The table below lists the bulk modulus, density, volume per atom and longitudinal speed of sound of 6 crystals that contain barium, all calculated with optB88-vdW in SIESTA.

| crystal | structure | bulk modulus (GPa) | density (g/cm³) | volume per atom (Å³) | longitudinal speed of sound (km/s) |
|---|---|---|---|---|---|
| BaAgAs | P-6m2 | 52.03 | 6.29 | 28.149 | 3.8 |
| BaLiAs | P-6m2 | 35.52 | 4.45 | 27.256 | 3.9 |
| BaSrF4 | R-3m | 76.63 | 4.66 | 17.865 | 5.0 |
| Ba2ZrPbO6 | Fm-3m | 132.71 | 7.06 | 15.747 | 5.8 |
| Ba2TiPbO6 | Fm-3m | 130.69 | 7.08 | 14.686 | 5.8 |
| BaTaO3 | cubic perovskite | 183.45 | 8.73 | 13.938 | 6.0 |

On the whole, the volume per atom and the longitudinal speed of sound move in opposite directions: where the volume per atom is larger, the longitudinal speed of sound is usually lower. Of all the crystals in the table, BaTaO3 has the highest longitudinal speed of sound, at 6.0 km/s, and BaAgAs has the lowest, at 3.8 km/s.